Below: density, band gap and mean nearest-neighbour distance for 7 crystals that contain gallium, as calculated with r2SCAN+rVV10 in VASP 6.6.1.

\begin{tabular}{lrrr}
\hline
crystal & density (g/cm³) & band gap (eV) & mean nearest-neighbour distance (Å) \\
\hline
GaBN2 (P-62m) & 4.014 & 2.75 & 1.5594 \\
Sc5GaN6 (P-62m) & 4.026 & 1.17 & 2.0768 \\
GaAuO2 (P4mm) & 8.957 & 0.00 & 2.1208 \\
GaBN2 (Pmm2) & 4.050 & 2.64 & 1.5411 \\
GaInSe2 (P6\_3mc) & 5.262 & 0.91 & 2.5567 \\
GaIn7TeSe7 (P3m1) & 5.447 & 0.56 & 2.6414 \\
Cr2GaC (P6\_3/mmc) & 7.133 & 0.00 & 2.1178 \\
\hline
\end{tabular}

Mean band gap: 2.19 eV for the 3 crystals that contain nitrogen, 0.37 eV for the others. Crystals with a larger band gap mostly had a lower density. GaBN2 (Pmm2) and Sc5GaN6 were one exception. Although GaBN2 (Pmm2) had the larger band gap (2.64 eV, against 1.17 eV for Sc5GaN6), its density of 4.050 g/cm³ was higher than the 4.026 g/cm³ of Sc5GaN6.